# Surface energy, density of states near the Fermi level and work function in a set of films that contain palladium

Below are 16 films that contain palladium. Their surface energy, density of states near the Fermi level and work function come from r2SCAN calculations carried out in VASP 6.6.1.

```
crystal,crystal structure,film,surface energy (J/m²),DOS within 0.2 eV of the Fermi level (states/eV per atom),work function (eV)
PdPtSi(100),I-4m2,10.1 Å,1.36,0.33,5.09
PdAsSe(110),P2_13,12.9 Å,0.75,0.39,5.17
PdSn4(110),Ccce,8.4 Å,0.51,0.39,4.31
NiPdSiGe(001),P2_1,5.6 Å,0.91,0.40,4.67
PdSe2(001),Pa-3,9.3 Å,0.26,0.41,4.97
PdPtSiGe(100),Pmn2_1,5.4 Å,1.37,0.46,4.72
LaPd2Sb2(100),P4/nmm,9.3 Å,0.79,0.51,4.20
CaPd2Ge2(100),I4/mmm,8.5 Å,1.08,0.52,4.09
Ag2PdSn(100),Pmmn,4.7 Å,0.82,0.52,4.28
Pd2Te3(10-10),R-3,8.1 Å,0.48,0.52,4.80
Sr2AlPd2(100),Fdd2,5.1 Å,0.90,0.62,2.78
NiPdGe2(010),P2_1/m,3.5 Å,1.15,0.63,5.02
Ta8Pd(100),I4/mmm,19.3 Å,3.29,0.88,3.92
Pd8Mo(110),I4/mmm,11.6 Å,1.59,0.88,4.81
ThPd(001),Pnma,14.5 Å,1.44,0.89,3.02
Pd2Pt7(0001),P-31m,20.3 Å,1.56,1.89,5.74
```

Knowing the density of states near the Fermi level of a crystal in this table says little about its work function. The density of states near the Fermi level hardly separates Sr2AlPd2(100) from NiPdGe2(010) (0.62 states/eV per atom and 0.63 states/eV per atom), while the work function does: 2.78 eV for Sr2AlPd2(100), 5.02 eV for NiPdGe2(010).